Computed values of densities, crystals that contain gallium

Listed below are the densities of 10 crystals that contain gallium, as calculated with LDA in the unnamed code. No calculation is involved in the mean atomic mass. It is fixed by the formula.

| crystal | mean atomic mass (u) | density (g/cm³) |
|---|---|---|
| MgAl14Ga (R-3m) | 29 | 2.991 |
| GaAlP2 (P3m1) | 40 | 3.322 |
| GaAl3N4 (Amm2) | 26 | 3.948 |
| ScGaO3 (R-3) | 33 | 5.252 |
| Ga3InAs4 (P-43m) | 78 | 5.566 |
| Ga4B2Sb5P (P1) | 78 | 5.852 |
| Al3GaIn2As6 (C2/m) | 69 | 5.918 |
| Ga2In2Sb3F3 (R3) | 79 | 6.188 |
| Ga2SbN3 (P3m1) | 51 | 6.569 |
| Ga2HgAs2 (Cmmm) | 98 | 8.271 |

On the whole, a higher density tends to come with a higher mean atomic mass. This does not hold for Ga2SbN3 and Ga3InAs4. The density of Ga2SbN3 is higher (6.569 g/cm³ against 5.566 g/cm³), but its mean atomic mass of 51 u is lower than the 78 u of Ga3InAs4.

For Ga3InAs4 the atoms are heavier than for Ga2SbN3, yet the density is lower. The volume per atom explains this: 23.26 Å³ for Ga3InAs4 against 12.78 Å³ for Ga2SbN3. Density is mass over volume per atom, so the larger volume wins. The mean density is 4.045 g/cm³ for the 4 crystals that contain aluminium and 6.283 g/cm³ for all others.